I used the unnamed code with LDA to calculate the elastic constant C33, elastic constant C13 and formation energy for 13 crystals that contain magnesium. The table gives the values I obtained.

```
crystal,C33 (GPa),C13 (GPa),formation energy (eV/atom)
Mg4ZnCdSe6 (P3m1),87,39,-1.02
MgGeN2 (R3m),319,65,-0.63
Mg6TeSe3S2 (P3m1),71,38,-1.25
MgSiO3 (R-3),373,88,-3.13
Mg8SiGe2Sn (I4/mmm),109,27,-0.25
Na2MgHg (P6_3/mmc),33,16,-0.16
MgZn4CdSe6 (P3m1),121,41,-0.72
MgSc4Al2Cd (R-3m),187,25,-0.36
MgSiN2 (R3m),370,66,-1.13
Mg2ZnCdO4 (P3m1),200,102,-2.15
MgSnN2 (R3m),242,65,-0.47
Mg5CdSe6 (P3m1),75,38,-1.12
Mg3Zn2CdSe6 (P3m1),97,40,-0.91
```

Of all the crystals in the table, Na2MgHg has the highest formation energy (-0.16 eV/atom) and MgSiO3 the lowest (-3.13 eV/atom). When I compared the elastic constant C13 with the formation energy, a higher elastic constant C13 was most of the time linked to a lower formation energy.

For MgGeN2 and Mg6TeSe3S2, the relation is reversed. The elastic constant C13 of MgGeN2 is higher (65 GPa against 38 GPa), but its formation energy is higher (-0.63 eV/atom against -1.25 eV/atom). The formation energy increases steadily through the series MgSiN2 -1.13 eV/atom, MgGeN2 -0.63 eV/atom, MgSnN2 -0.47 eV/atom, in which one element is swapped for the next heavier one in the same group.